Calculated values of density, volume per atom and density of states near the Fermi level for 6 crystals of space group P3m1 that contain silver follow. Method: rev-vdW-DF2, program: VASP 6.6.1.

| crystal | density (g/cm³) | volume per atom (Å³) | DOS within 0.2 eV of the Fermi level (states/eV per atom) |
|---|---|---|---|
| AlAgSb2Se5 | 6.02 | 23.708 | 0.17 |
| AlAgSb2Te5 | 6.51 | 28.815 | 0.20 |
| AlCuAg2 | 8.19 | 15.526 | 0.28 |
| TiCuAg2 | 8.59 | 15.815 | 0.58 |
| Ag2SnPbS5 | 6.15 | 21.050 | 0.60 |
| CuAg2Ru | 10.60 | 14.903 | 0.83 |

AlAgSb2Te5 has the largest volume per atom in the table, 28.815 Å³, and CuAg2Ru the smallest, 14.903 Å³. A larger volume per atom tends to go with a lower density in this set. Counterexample: AlAgSb2Te5, volume per atom 28.815 Å³, density 6.51 g/cm³, against AlAgSb2Se5, volume per atom 23.708 Å³, density 6.02 g/cm³. The volume per atom is larger for AlAgSb2Te5, the density higher. AlAgSb2Te5 is denser than AlAgSb2Se5 despite the larger volume per atom, because its atoms are heavier on average: 112.93 u compared with 85.91 u. With density equal to mean atomic mass over volume per atom, that fully accounts for the result. Averaged over the 3 crystals that contain copper, the volume per atom is 15.415 Å³. The remaining entries average 24.524 Å³.